Calculations with r2SCAN+D3(BJ) in GPAW gave the mean nearest-neighbour distance and energy above the bulk of 19 sheets that contain sulfur. The table below shows the results.

```
crystal              form  mean nearest-neighbour distance (Å)  energy above the bulk (J/m²)
MoTeS            2 layers                                 2.52                         0.639
WTeS         single layer                                 2.52                         0.529
VS2          single layer                                 2.34                         0.497
ScTaS6       single layer                                 2.29                         0.491
TiTaSnS6     single layer                                 2.42                         0.347
GeSeS            3 layers                                 2.46                         0.340
Hf2SeS3          3 layers                                 2.56                         0.334
HfSeS            2 layers                                 2.58                         0.332
Hf3Te2Se2S2      2 layers                                 2.63                         0.328
SiS2             2 layers                                 2.15                         0.302
GeS2             3 layers                                 2.24                         0.301
SnSeS            3 layers                                 2.63                         0.296
SnS2             2 layers                                 2.57                         0.291
Sn2SeS3      single layer                                 2.59                         0.281
Ga2SeS           2 layers                                 2.40                         0.266
InS              3 layers                                 2.52                         0.266
GaS          single layer                                 2.34                         0.265
Ga2In2SeS3   single layer                                 2.39                         0.260
Ga4Se3S          4 layers                                 2.41                         0.251
```

MoTeS has the highest energy above the bulk in the table (0.639 J/m²). The lowest belongs to Ga4Se3S (0.251 J/m²). In this table, the energy above the bulk and the mean nearest-neighbour distance show no clear relation. Averaged over the 3 crystals that contain tellurium, the energy above the bulk is 0.499 J/m². Averaged over the others, it is 0.320 J/m².